Here are the net spin moment per atom and density of states near the Fermi level of 6 films with (110) faces that contain gold. None of these values is taken from experiment: each comes from my own LDA calculation in SIESTA 5.4.2. I did not relax the structures again, as this had been done beforehand with PBEsol.

| crystal | crystal structure | film | net moment per atom (μB) | DOS within 0.2 eV of the Fermi level (states/eV per atom) |
|---|---|---|---|---|
| Ti3Au2Pt(110) | – | 7 Å, Pt at the surface | 0.114 | 1.34 |
| Ti3Au2Pd(110) | – | 7 Å, Pd at the surface | 0.202 | 1.37 |
| Ti3CuAu2(110) | – | 7 Å, Cu at the surface | 0.290 | 1.38 |
| TiAu(110) | – | 7 Å, Au at the surface | 0.315 | 1.34 |
| MnZn2Au(110) | P4/mmm | 5.9 Å | 0.784 | 0.63 |
| MnAu4(110) | I4/m | 13.6 Å | 0.834 | 0.41 |

Among these crystals, the density of states near the Fermi level of Ti3CuAu2(110) is highest, at 1.38 states/eV per atom, while that of MnAu4(110) is lowest, at 0.41 states/eV per atom. Crystals with a larger net spin moment per atom mostly have a lower density of states near the Fermi level. The tendency does not hold for Ti3CuAu2(110) and Ti3Au2Pt(110): although the net spin moment per atom of Ti3CuAu2(110) (0.290 μB) is larger than that of Ti3Au2Pt(110) (0.114 μB), the density of states near the Fermi level of Ti3CuAu2(110) (1.38 states/eV per atom) is higher than that of Ti3Au2Pt(110) (1.34 states/eV per atom).